## A look at band gap, effective electron mass and mean nearest-neighbour distance in crystals of space group I-42d

Using VASP and r2SCAN, we calculated the band gap, effective electron mass and mean nearest-neighbour distance for 10 crystals of space group I-42d, and the table shows the results.

| crystal | band gap (eV) | electron mass (mₑ) | mean nearest-neighbour distance (Å) |
|---|---|---|---|
| NaInO2 | 1.9 | 0.3 | 2.131 |
| NaGaS2 | 3.3 | 0.3 | 2.403 |
| AlCuSe2 | 1.5 | 0.2 | 2.407 |
| GaAuS2 | 0.3 | 0.1 | 2.348 |
| TiCdN2 | 2.2 | 0.7 | 2.014 |
| InBN2 | 2.2 | 0.3 | 1.755 |
| Al2TeC | 1.1 | 0.3 | 2.175 |
| SiSe2 | 2.9 | 0.5 | 2.289 |
| ZnSnP2 | 1.3 | 0.1 | 2.414 |
| KGaS2 | 3.2 | 0.4 | 2.499 |

A larger band gap mostly comes with a larger effective electron mass. NaGaS2 and TiCdN2 go against this trend. NaGaS2 has the larger band gap (3.3 eV against 2.2 eV), yet its effective electron mass is smaller, at 0.3 mₑ against 0.7 mₑ.